Electron affinity, minimum direct gap and ionisation energy of films with (110) faces

All electron affinity, minimum direct gap and ionisation energy values in the following table come from LAK calculations in VASP 6.6.1. The table covers 7 films with (110) faces. I took crystal structures that had already been relaxed with r2SCAN.

| crystal | crystal structure | film | electron affinity (eV) | minimum direct gap (eV) | ionisation energy (eV) |
|---|---|---|---|---|---|
| HfSnO4(110) | I4_1md | 9.6 Å | 5.162 | 3.112 | 8.24 |
| InSb(110) | zinc blende | 9.2 Å | 3.680 | 1.122 | 4.74 |
| AlN(110) | zinc blende | 15.5 Å | 2.555 | 3.626 | 5.85 |
| GaP(110) | zinc blende | 5.8 Å | 4.836 | 1.269 | 5.77 |
| SrCaTe2(110) | P4/mmm | 19.4 Å | 2.512 | 2.280 | 4.79 |
| LiCl(110) | rock salt | 8.9 Å | 1.379 | 5.687 | 7.07 |
| ZnTe(110) | zinc blende | 4.3 Å | 2.803 | 2.791 | 5.52 |

Crystals with a larger minimum direct gap mostly have a higher ionisation energy as well. There are exceptions, such as AlN(110) and HfSnO4(110): AlN(110) has the larger minimum direct gap (3.626 eV against 3.112 eV), yet its ionisation energy is lower (5.85 eV against 8.24 eV). The minimum direct gap ranges from 1.122 eV for InSb(110) up to 5.687 eV for LiCl(110).